### Table of density of states near the Fermi level, maximum atomic spin moment and degree of spin polarisation near the Fermi level for crystals that contain vanadium

Below are 11 crystals that contain vanadium with their density of states near the Fermi level, maximum atomic spin moment and degree of spin polarisation near the Fermi level. All values are calculated, with r2SCAN in the unnamed code. The crystal structures come from an earlier relaxation with PBE+D3(BJ).

| crystal | DOS within 0.2 eV of the Fermi level (states/eV per atom) | max. spin moment of an atom (μB) | degree of spin polarisation (%) |
|---|---|---|---|
| LaVTe2Se2 (P-6m2) | 0.4 | 2.109 | 86.6 |
| VS2 (Imma) | 0.3 | 1.095 | 100.0 |
| ZrVS4 (P-6m2) | 0.2 | 1.042 | 29.0 |
| ScVI6 (P-31m) | 0.7 | 2.002 | 98.1 |
| ScVBr6 (P-31m) | 0.7 | 1.821 | 100.0 |
| VPtS4 (P2/m) | 0.4 | 1.212 | 64.1 |
| VSnSe4 (P3m1) | 0.4 | 1.432 | 71.1 |
| V2Se3S (P3m1) | 0.2 | 0.975 | 42.8 |
| VSe2 (CdI2 type) | 0.4 | 1.101 | 45.9 |
| VMoS4 (P-6m2) | 0.1 | 0.851 | 53.4 |
| VWSe4 (P-6m2) | 0.1 | 1.002 | 44.3 |

The density of states near the Fermi level tends to grow with the degree of spin polarisation near the Fermi level, with some exceptions. The tendency does not hold for VS2 and LaVTe2Se2. The degree of spin polarisation near the Fermi level of VS2 is higher (100.0 % against 86.6 %), but its density of states near the Fermi level (0.3 states/eV per atom) is lower than that of LaVTe2Se2 (0.4 states/eV per atom). The density of states near the Fermi level of VS2 is 0.3 states/eV per atom and that of ScVI6 is 0.7 states/eV per atom, although the degree of spin polarisation near the Fermi level of the two hardly differs (100.0 % and 98.1 %).